The minimum direct gaps below are computed values. We got them with r2SCAN+D3(BJ) in GPAW, for 12 crystals of space group R-3m. Before these runs, the structures had already been relaxed, using PBEsol. The mean atomic mass is just the formula, worked out. No calculation needed.

| crystal | mean atomic mass (u) | minimum direct gap (eV) |
|---|---|---|
| NaN3 | 16 | 4.9 |
| Na2Li2SO | 18 | 2.4 |
| MgSiN2 | 20 | 6.0 |
| Na2Li2SeO | 26 | 1.8 |
| NaP3 | 29 | 0.9 |
| AlCuO2 | 31 | 2.9 |
| Na2Li2TeO | 34 | 1.1 |
| NaCu3O2 | 41 | 1.5 |
| AlAgO2 | 42 | 3.3 |
| NaInS2 | 50 | 2.5 |
| Cu3AgO2 | 55 | 1.0 |
| SrMgSe2 | 67 | 3.1 |

Sort by the mean atomic mass and look at the minimum direct gap. It jumps around. No clear relation. Split the table. The 7 crystals that contain oxygen have a mean minimum direct gap of 2.0 eV. The others have 3.5 eV. Follow one element down its group: Na2Li2SO 2.4 eV, Na2Li2SeO 1.8 eV, Na2Li2TeO 1.1 eV. The minimum direct gap decreases at every step.